Computed band gap, effective electron mass and effective hole mass for crystals of three elements

The table lists band gap, effective electron mass and effective hole mass for 8 crystals of three elements, calculated with optB86b-vdW in VASP. Before this step, each structure was relaxed with r2SCAN. Unlike the other columns, mean atomic mass is fixed by the formula.

<table>
<tr><th>crystal</th><th>structure</th><th>band gap (eV)</th><th>electron mass (mₑ)</th><th>mean atomic mass (u)</th><th>hole mass (mₑ)</th></tr>
<tr><td>LaScO3</td><td>P3m1</td><td>3.513</td><td>1.1</td><td>46</td><td>2.002</td></tr>
<tr><td>ZrHfO4</td><td>R-3m</td><td>3.462</td><td>0.9</td><td>56</td><td>0.719</td></tr>
<tr><td>Ga3AlN4</td><td>Pm</td><td>2.450</td><td>0.2</td><td>37</td><td>0.603</td></tr>
<tr><td>Si5GeC6</td><td>P3m1</td><td>1.787</td><td>0.4</td><td>24</td><td>0.615</td></tr>
<tr><td>HfSi7C8</td><td>Pm</td><td>1.575</td><td>0.4</td><td>29</td><td>1.294</td></tr>
<tr><td>LiNbS3</td><td>R3c</td><td>0.870</td><td>0.8</td><td>39</td><td>0.810</td></tr>
<tr><td>Tl4SeS3</td><td>Fmm2</td><td>0.439</td><td>0.3</td><td>124</td><td>0.542</td></tr>
<tr><td>InAgS2</td><td>I-42d</td><td>0.358</td><td>0.1</td><td>72</td><td>0.198</td></tr>
</table>

Band gap ranges from 0.358 eV for InAgS2 to 3.513 eV for LaScO3. The table shows a tendency for band gap to follow effective electron mass. Crystals with a larger effective electron mass mostly have a larger band gap. LiNbS3 and Ga3AlN4 go against this tendency. LiNbS3 has the larger effective electron mass (0.8 mₑ against 0.2 mₑ), yet its band gap is smaller: 0.870 eV against 2.450 eV. Averaged over the 3 crystals that contain sulfur, band gap is 0.556 eV. Over the remaining crystals it is 2.557 eV.